Below are calculated Poisson's ratio and density for 7 crystals with the rock-salt structure that contain nitrogen. The calculations used AM05 and ran in VASP. No calculation went into the mean atomic mass. The formula determines it.

```
crystal,mean atomic mass (u),Poisson's ratio,density (g/cm³)
LaN,76.46,0.27,7.0
InN,64.41,0.26,8.5
HfN,96.25,0.25,14.2
ZrN,52.62,0.25,7.4
TiN,30.94,0.23,5.5
ScN,29.48,0.19,4.4
AlN,20.49,0.16,4.1
```

LaN has the highest Poisson's ratio in the table, at 0.27. AlN has the lowest, at 0.16. As a rule, the mean atomic mass goes up with the Poisson's ratio. It is a tendency, not a law. InN and HfN go against the trend. The Poisson's ratio is 0.26 for InN and 0.25 for HfN. But the mean atomic mass is 64.41 u for InN and 96.25 u for HfN, so it is lower for InN.